Calculated minimum direct gap, ionisation energy and electron affinity of films that contain lead

This section reports the minimum direct gap, ionisation energy and electron affinity of 7 films that contain lead. The values were computed at the PBEsol level using CP2K. The crystal structures had been relaxed with PBE before these calculations.

\begin{tabular}{lrrrrr}
\hline
crystal & crystal structure & film & minimum direct gap (eV) & ionisation energy (eV) & electron affinity (eV) \\
\hline
MgPbSeS(11-20) & R3m & 4.0 Å & 2.56 & 5.325 & 2.98 \\
CdPbTe2(10-10) & R-3m & 7.8 Å & 0.79 & 4.867 & 4.14 \\
GePb3C2(11-20) & P3m1 & 4.0 Å & 0.65 & 4.661 & 4.15 \\
HfPbS3(010) & Pnma & 3.8 Å & 2.25 & 6.559 & 4.34 \\
PbAs2O6(11-20) & P-31m & 7.5 Å & 2.81 & 7.214 & 4.42 \\
PbSbClO2(100) & Cmcm & 5.7 Å & 1.96 & 6.406 & 4.45 \\
Si5PbC6(10-10) & P31m & 14.4 Å & 1.96 & 6.077 & 4.47 \\
\hline
\end{tabular}

The minimum direct gap ranges from 0.65 eV for GePb3C2(11-20) to 2.81 eV for PbAs2O6(11-20). The ionisation energy and the minimum direct gap tend to increase together. The tendency does not hold for PbSbClO2(100) and MgPbSeS(11-20). Of the two, PbSbClO2(100) has the higher ionisation energy, at 6.406 eV compared with 5.325 eV. Its minimum direct gap, however, is smaller: 1.96 eV compared with 2.56 eV.